**Calculated effective hole mass, mean nearest-neighbour distance, effective electron mass and band gap of crystals that contain niobium**

Calculations with PBE in CP2K have given us the effective hole mass, mean nearest-neighbour distance, effective electron mass and band gap of 6 crystals that contain niobium, which are set out in the table below.

| crystal | hole mass (mₑ) | mean nearest-neighbour distance (Å) | electron mass (mₑ) | band gap (eV) |
|---|---|---|---|---|
| K6NbPSe8 (R3) | 1.33 | 2.710 | 0.521 | 1.7 |
| TaNbAg2O6 (R-3) | 1.82 | 2.088 | 0.456 | 1.5 |
| Nb2O5 (Pmm2) | 1.95 | 1.933 | 0.558 | 1.3 |
| Sc2TaNbO8 (Immm) | 2.11 | 2.000 | 1.005 | 2.1 |
| NbVO5 (Cm) | 2.37 | 1.774 | 1.622 | 1.8 |
| AgNbO3 (R-3) | 2.38 | 2.017 | 1.900 | 2.3 |

There is a general tendency for the effective electron mass to be larger where the band gap is larger, even if not every crystal follows it. Against this trend, K6NbPSe8 combines a larger band gap than Nb2O5 (1.7 eV versus 1.3 eV) with an effective electron mass that is smaller (0.521 mₑ versus 0.558 mₑ). The band gap ranges from 1.3 eV for Nb2O5 up to 2.3 eV for AgNbO3. The band gaps obtained with PBE generally fall short of measured values.